The maximum shift of a host atom and outward shift of the neighbours of point defects in crystals that contain yttrium as calculated

The table below lists the maximum shift of a host atom and outward shift of the neighbours of 10 point defects in crystals that contain yttrium, as I calculated them with CHGNet 0.3.0 in the chgnet package.

```
crystal,crystal structure,defect,max. shift of a host atom (Å),mean outward shift of neighbours (Å)
YWO4,Cmmm,"W-on-Y antisite, cell of 24 atoms",0.193,-0.149
YSc5N6,P2/m,"Y-on-Sc antisite (site 1 of 3), cell of 24 atoms",0.073,0.070
Y2Sc2AlPN4,Imm2,"Y vacancy (site 2 of 2), cell of 29 atoms",0.172,0.138
YSc2InN4,P2/m,"In vacancy, cell of 31 atoms",0.159,0.142
Y2Sc3N5,R-3m,"Y vacancy, cell of 29 atoms",0.157,0.156
YAgF4,R-3m,"Ag vacancy, cell of 23 atoms",0.302,0.165
YSc4N5,C2/m,"Sc vacancy (site 2 of 2), cell of 29 atoms",0.243,0.187
Y2Sc2InN5,R3m,"Sc vacancy (site 1 of 2), cell of 29 atoms",0.202,0.200
YAl3O6,C2/m,"Al vacancy (6-fold site), cell of 29 atoms",0.416,0.245
Y2ScAlN4,P-42m,"Sc vacancy, cell of 31 atoms",0.496,0.495
```

The maximum shift of a host atom of the Sc vacancy in Y2ScAlN4, 0.496 Å, is the largest in the table, and that of the Y-on-Sc antisite in YSc5N6, 0.073 Å, is the smallest. Where the outward shift of the neighbours is larger, the maximum shift of a host atom tends to be larger too. I note the Y vacancy in Y2Sc3N5 and the W-on-Y antisite in YWO4 as one departure from the rule. The outward shift of the neighbours of the Y vacancy in Y2Sc3N5 (0.156 Å) is larger than that of the W-on-Y antisite in YWO4 (-0.149 Å), and still its maximum shift of a host atom, 0.157 Å, is smaller than 0.193 Å. For the crystals that contain aluminium, 3 in all, the maximum shift of a host atom averages 0.361 Å, while the others average 0.190 Å.